### Electron affinity and net spin moment per atom of films with (11-20) faces

Below are the electron affinity and net spin moment per atom of 8 films with (11-20) faces. The calculations used PBEsol as implemented in VASP.

```
crystal,crystal structure,film,electron affinity (eV),net moment per atom (μB)
GdY2N3(11-20),P-3m1,6.9 Å,1.9,1.17
Cs2TiPCl(11-20),P-6m2,4.3 Å,2.4,0.40
CoAs2O6(11-20),P-31m,9.6 Å,6.0,0.33
MnZnS2(11-20),P3m1,5.8 Å,4.6,1.25
RbGdS2(11-20),R-3m,8.1 Å,2.7,1.75
NiP2O6(11-20),P-31m,9.0 Å,6.0,0.22
KCrS2(11-20),R-3m,7.2 Å,3.2,0.75
Gd2O3(11-20),–,"7 Å, Gd at the surface",1.7,2.80
```

Gd2O3(11-20) has the largest net spin moment per atom in the table, 2.80 μB, and NiP2O6(11-20) has the smallest net spin moment per atom, 0.22 μB. The net spin moment per atom and the electron affinity tend to move in opposite directions: a larger net spin moment per atom usually comes with a smaller electron affinity.

MnZnS2(11-20) and Cs2TiPCl(11-20) go against this tendency. MnZnS2(11-20) has the larger net spin moment per atom (1.25 μB against 0.40 μB), yet its electron affinity is larger: 4.6 eV against 2.4 eV. Averaged over the 3 crystals that contain gadolinium, the net spin moment per atom is 1.91 μB. For the rest it is 0.59 μB.